Results for aluminium vacancies: maximum atomic spin moment and gap between filled and empty levels

Calculations with LDA in SIESTA were carried out for 6 aluminium vacancies, and the resulting maximum atomic spin moment and gap between filled and empty levels are collected below. All calculations were performed on structures relaxed with r2SCAN.

| crystal | crystal structure | defect | max. spin moment of an atom (μB) | gap between filled and empty levels (eV) |
|---|---|---|---|---|
| AlGaO3 | R32 | Al vacancy, cell of 39 atoms | 0.492 | 0.02 |
| Na7Al3O8 | P-1 | Al vacancy (site 3 of 3), cell of 35 atoms | 0.831 | 0.07 |
| Sc2AlInO6 | R3 | Al vacancy, cell of 39 atoms | 0.453 | 0.07 |
| TaAlO4 | C2/m | Al vacancy, cell of 35 atoms | 0.707 | 0.08 |
| Sc3Al4GaN8 | Cm | Al vacancy (site 1 of 4), cell of 31 atoms | 0.385 | 0.25 |
| ScAlN2 | R3m | Al vacancy, cell of 27 atoms | 0.715 | 0.42 |

For the crystals listed, the maximum atomic spin moment shows no clear dependence on the gap between filled and empty levels. Values of the gap between filled and empty levels range from 0.02 eV for the Al vacancy in AlGaO3 to 0.42 eV for the Al vacancy in ScAlN2. The 3 crystals that contain scandium have a mean gap between filled and empty levels of 0.25 eV, the others one of 0.06 eV.